### Calculated elastic constant C44 and c-axis Drude plasma energy for crystals that contain aluminium

Logged here are 8 crystals that contain aluminium with their elastic constant C44 and c-axis Drude plasma energy, computed at the PBEsol level using VASP 6.6.1.

```
crystal            C44 (GPa)  c-axis Drude plasma energy (eV)
TiAlIr (I4mm)          113.2                             3.80
TaAl3 (I4/mmm)         109.9                             2.08
Ti3AlRu2 (P4/mmm)      102.3                             2.80
TiAlRu (I4mm)           96.5                             2.94
Ti3AlCu2 (P4/mmm)       94.6                             3.40
Al3NiIrRu (P3m1)        74.2                             4.67
TiAl4Cu (I4/mmm)        57.4                             4.83
TiAl2Ag (I-4m2)         51.5                             5.37
```

The highest elastic constant C44 in the table belongs to TiAlIr (113.2 GPa), and the lowest to TiAl2Ag (51.5 GPa). Where the elastic constant C44 is higher, the c-axis Drude plasma energy is mostly lower, though not in every case. TiAlIr goes against this: its elastic constant C44 is higher than that of Ti3AlRu2 (113.2 GPa against 102.3 GPa), yet its c-axis Drude plasma energy is higher (3.80 eV against 2.80 eV).